The following 14 selenium vacancies are listed with their maximum shift of a host atom and gap between filled and empty levels, as calculated with PBE+D3(BJ) in the program VASP.

| crystal | crystal structure | defect | max. shift of a host atom (Å) | gap between filled and empty levels (eV) |
|---|---|---|---|---|
| Sn2Se3S | P3m1 | Se vacancy (site 1 of 3), cell of 23 atoms | 0.619 | 0.144 |
| ZrHf3Se3S5 | Pm | Se vacancy (site 3 of 3), cell of 35 atoms | 0.361 | 0.000 |
| SiSe2 | Ibam | Se vacancy, cell of 35 atoms | 0.354 | 1.480 |
| Sb2TeSe | P3m1 | Se vacancy (site 3 of 3), cell of 35 atoms | 0.353 | 0.000 |
| ZrSe2 | CdI2 type | Se vacancy, cell of 26 atoms | 0.306 | 0.000 |
| GaIn3Se2S2 | P3m1 | Se vacancy (site 2 of 2), cell of 31 atoms | 0.272 | 0.527 |
| Ga2SeS | P6_3mc | Se vacancy, −1.5% biaxial strain in the (0001) plane, cell of 31 atoms | 0.244 | 0.513 |
| Sb2Se3 | R-3m | Se vacancy (3-fold site), cell of 34 atoms | 0.158 | 0.253 |
| W4TeSe7 | P3m1 | Se vacancy (site 5 of 7), cell of 35 atoms | 0.138 | 0.549 |
| WSeS | Pm | Se vacancy (site 4 of 4), cell of 23 atoms | 0.104 | 0.352 |
| WMoSe4 | P-6m2 | Se vacancy (next to 3 W), −1.6% biaxial strain in the (0001) plane, cell of 23 atoms | 0.099 | 0.675 |
| WMo3Te2Se3S3 | Pm | Se vacancy (site 3 of 3), cell of 23 atoms | 0.046 | 0.000 |
| Mo2TeSe3 | P3m1 | Se vacancy (site 1 of 3), cell of 23 atoms | 0.043 | 0.110 |
| PtSeS | P3m1 | Se vacancy (site 2 of 2), cell of 23 atoms | 0.034 | 0.000 |

The gap between filled and empty levels does not follow the maximum shift of a host atom in any clear way for these crystals.